### Computed maximum gap near the Fermi level and defect formation energy of point defects in crystals that contain sodium

The table lists maximum gap near the Fermi level and defect formation energy for 15 point defects in crystals that contain sodium. I calculated every value with r2SCAN, running GPAW.

```
crystal   crystal structure                                            defect  max. gap near the Fermi level (eV)  defect formation energy (eV)
NaLaW2O8                I-4         O vacancy (site 1 of 2), cell of 23 atoms                               2.642                           5.7
NaCuSe               P4/nmm                      Na vacancy, cell of 23 atoms                               0.719                           1.6
RbNaF2                 R-3m                 Na interstitial, cell of 29 atoms                               6.440                           2.8
NaSi2N3              Cmc2_1                      Na vacancy, cell of 35 atoms                               4.944                           3.2
NaHS                 P2_1/m                  H interstitial, cell of 37 atoms                               2.152                           2.1
NaNO2                  Imm2                      Na vacancy, cell of 31 atoms                               1.532                           4.5
NaHF2                I4/mcm                      Na vacancy, cell of 31 atoms                               8.221                           7.2
NaReO4               I4_1/a                      Na vacancy, cell of 23 atoms                               3.800                           6.3
NaSnP                P6_3mc                  P interstitial, cell of 25 atoms                               0.504                           1.7
NaAgSe               P4/nmm               Ag-on-Na antisite, cell of 24 atoms                               0.373                           1.7
Na2PtC2               P-3m1                      Na vacancy, cell of 29 atoms                               0.542                           2.3
Na6AsPS8                P-4  As-on-S antisite (next to 1 P), cell of 32 atoms                               0.644                           2.5
NaAuF4               I4/mcm                       F vacancy, cell of 23 atoms                               1.785                           3.0
NaH2N                  Fddd                 Na interstitial, cell of 33 atoms                               2.203                           1.0
NaCdP                P6_3mc                  P interstitial, cell of 25 atoms                               0.345                           1.1
```

Looking at defect formation energy, the Na vacancy in NaHF2 comes out highest at 7.2 eV and the Na interstitial in NaH2N lowest at 1.0 eV. Broadly speaking, a crystal with a larger maximum gap near the Fermi level also has a higher defect formation energy, but the pattern is not strict. Against this, the Na interstitial in NaH2N has a larger maximum gap near the Fermi level than the Na vacancy in Na2PtC2 (2.203 eV against 0.542 eV), while its defect formation energy is lower: 1.0 eV against 2.3 eV. The defects are neutral, and their energies are for atoms exchanged with the pure elements.